We calculated the effective electron mass and band gap of 9 crystals that contain scandium. The method was PBEsol. The program was SIESTA. The results are collected in the table below. Before these calculations, the structures were relaxed. The method used for that step was r2SCAN. Note the mean atomic mass in the table. It depends only on the formula and is not a calculation result.

```
crystal            structure  electron mass (mₑ)  band gap (eV)  mean atomic mass (u)
ScIn3C3             P6_3/mmc               0.098          0.490                 60.78
Sc6GaInN8                 C2               0.416          0.769                 35.40
ScAl2In3N6              P2/m               0.172          0.953                 43.95
ScBiO3                   R3m               0.311          0.996                 60.39
ScAlO3      cubic perovskite               0.585          1.462                 23.99
ScAlGa2O6              P-6m2               0.279          2.571                 30.74
YScAl2O6              P2_1/c               0.492          3.148                 28.38
LuY2ScO6                  Cm               1.512          3.865                 49.37
LaScSi2O7                 C2               2.056          4.522                 32.00
```

Which crystal has the largest effective electron mass? The answer is LaScSi2O7, with 2.056 mₑ. The smallest effective electron mass is found for ScIn3C3, with 0.098 mₑ. A pattern appears when we sort by band gap. As the band gap becomes larger, the effective electron mass mostly becomes larger. Some crystals may break the pattern. Here is one exception. The band gap of ScAlGa2O6 is 2.571 eV, and that of Sc6GaInN8 is 0.769 eV. So ScAlGa2O6 has the larger band gap. But the effective electron mass of ScAlGa2O6 is smaller: 0.279 mₑ, compared with 0.416 mₑ for Sc6GaInN8. Let us compare averages. The 3 crystals that contain indium have a mean effective electron mass of 0.229 mₑ. The rest have a mean effective electron mass of 0.873 mₑ.

With PBEsol, calculated band gaps usually come out smaller than measured values.